## Log entry, single layers: in-plane Young's modulus, mean nearest-neighbour distance and band gap

This table holds the in-plane Young's modulus, mean nearest-neighbour distance and band gap for 9 single layers. None of it is measured: the numbers were computed with PBEsol, using GPAW 26.7.0.

| crystal | in-plane Young's modulus (N/m) | mean nearest-neighbour distance (Å) | band gap (eV) |
|---|---|---|---|
| LiBiCl4 | 18.4 | 2.630 | 2.8 |
| ZnCdI4 | 28.0 | 2.859 | 2.2 |
| GaCl3 | 30.9 | 2.374 | 3.9 |
| GeSnS2 | 32.8 | 2.464 | 1.2 |
| GeSe2 | 51.1 | 2.552 | 0.0 |
| SnPbAs2 | 52.5 | 2.648 | 0.6 |
| NbWTe4 | 57.3 | 2.724 | 0.0 |
| Ta2SiSe2 | 119.5 | 2.548 | 0.0 |
| BP | 135.7 | 1.849 | 0.9 |

There is a rough trend in the table: a higher in-plane Young's modulus mostly comes with a smaller band gap. Take BP (in-plane Young's modulus 135.7 N/m, band gap 0.9 eV) and GeSe2 (in-plane Young's modulus 51.1 N/m, band gap 0.0 eV). The first has the higher in-plane Young's modulus, but its band gap is larger, which goes against the trend.